# The band gap and formation energy of crystals that contain zinc

For 11 crystals that contain zinc, the band gap and formation energy were calculated with PBEsol, using Quantum ESPRESSO, and are collected in the table below. The mean atomic mass is simply worked out from the formula, not obtained from the calculations.

| crystal | structure | band gap (eV) | formation energy (eV/atom) | mean atomic mass (u) |
|---|---|---|---|---|
| Hf4ZnAu | C2/m | 0.00 | −0.3232 | 162.72 |
| ZnHg3Se2S2 | Cm | 0.00 | −0.2992 | 111.15 |
| Zn4Cd2Hg2P4BrCl3 | Fmm2 | 1.22 | −0.4047 | 74.85 |
| Mg2Zn2Te3S | Pmm2 | 1.06 | −0.6845 | 74.28 |
| Hf2ZnHgO6 | R32 | 1.87 | −2.4672 | 71.89 |
| ZrZn3 | Cu3Au type | 0.00 | −0.2657 | 71.84 |
| ZnCdO2 | P3m1 | 0.00 | −1.1901 | 52.45 |
| La2TiZnO6 | Fm-3m | 2.34 | −2.9752 | 48.71 |
| Mn3Zn2O5 | I4/mmm | 0.00 | −1.2570 | 37.56 |
| MgZn2O3 | C2 | 1.42 | −1.8646 | 33.84 |
| Ca2ZnF6 | Immm | 5.20 | −3.3464 | 28.84 |

The formation energy mostly runs against the band gap: crystals with a larger band gap generally show a lower formation energy. An exception can be seen in Zn4Cd2Hg2P4BrCl3 and Mn3Zn2O5. With a band gap of 1.22 eV against 0.00 eV, Zn4Cd2Hg2P4BrCl3 has the larger band gap, and still its formation energy is higher: −0.4047 eV/atom against −1.2570 eV/atom for Mn3Zn2O5.